## Crystals that contain magnesium: density and mean nearest-neighbour distance

The values in the table are computed ones: the density and mean nearest-neighbour distance of 6 crystals that contain magnesium, from PET-OMat-S runs in UPET. The mean atomic mass is included for reference and is simply worked out from the formula of each crystal.

| crystal | structure | density (g/cm³) | mean atomic mass (u) | mean nearest-neighbour distance (Å) |
|---|---|---|---|---|
| MgNiTe4 | P2_1/c | 6.35 | 98.90 | 2.6797 |
| Mg2NbAlS6 | R3 | 2.92 | 36.09 | 2.3904 |
| MgBe3Ge4P8 | C2 | 3.23 | 36.85 | 2.2404 |
| MgCdO2 | R-3m | 6.02 | 42.18 | 2.2195 |
| MgF2 | rutile | 3.04 | 20.77 | 2.0137 |
| MgMnW2O8 | P2 | 6.73 | 47.91 | 1.9261 |

The density spans the range from 2.92 g/cm³ for Mg2NbAlS6 to 6.73 g/cm³ for MgMnW2O8. There is a tendency in the table: a higher mean atomic mass mostly comes with a higher density. The tendency does not hold for MgNiTe4 and MgMnW2O8. The mean atomic mass of MgNiTe4 is higher, 98.90 u compared with 47.91 u, but its density, 6.35 g/cm³, is lower than that of MgMnW2O8, 6.73 g/cm³. The atoms of MgNiTe4 occupy 25.88 Å³ each on average, against 11.82 Å³ for MgMnW2O8. That extra room is enough to make MgNiTe4 less dense, despite its heavier atoms.